This memo covers 14 crystals that contain barium. For each, volume per atom and bulk modulus were calculated with MACE-MPA-0+D3(BJ), using MACE.

```
crystal               structure  volume per atom (Å³)  bulk modulus (GPa)
Ba2TiSiO6                 Fm-3m                 11.83               194.8
BaTiO3         cubic perovskite                 12.86               180.1
Ba2SrSi6N2O12                P3                 13.58                76.6
BaSrZrTiO6                 Pmmm                 13.61               164.1
BaSrZrPdO6                F-43m                 13.68               143.7
Ba2ZrTiO6                 Fm-3m                 13.96               160.4
BaSrHf2O6                  Cmcm                 14.20               160.8
BaSrZr2O6                  Cmcm                 14.66               150.5
Ba2TiPbO6                  Amm2                 14.84                95.7
Ba2YBiO6                 P4/mmm                 16.23               112.4
Ba3Lu2O6                 I4/mmm                 18.02                92.7
Ba2CuAgO3                    Cm                 22.20                47.3
BaS                   rock salt                 32.75                45.6
Ba2I2O                     Cmmm                 34.51                19.0
```

Ba2I2O has the largest volume per atom in the table, at 34.51 Å³. Ba2TiSiO6 has the smallest, at 11.83 Å³. Sorting by bulk modulus roughly reverses the order by volume per atom. A higher bulk modulus mostly means a smaller volume per atom. An exception: BaSrZr2O6 has a higher bulk modulus than Ba2SrSi6N2O12 (150.5 GPa, 76.6 GPa), but a larger volume per atom (14.66 Å³, 13.58 Å³). Grouped by whether they contain titanium: mean volume per atom is 13.42 Å³ for the 5 that do and 19.98 Å³ for those that do not.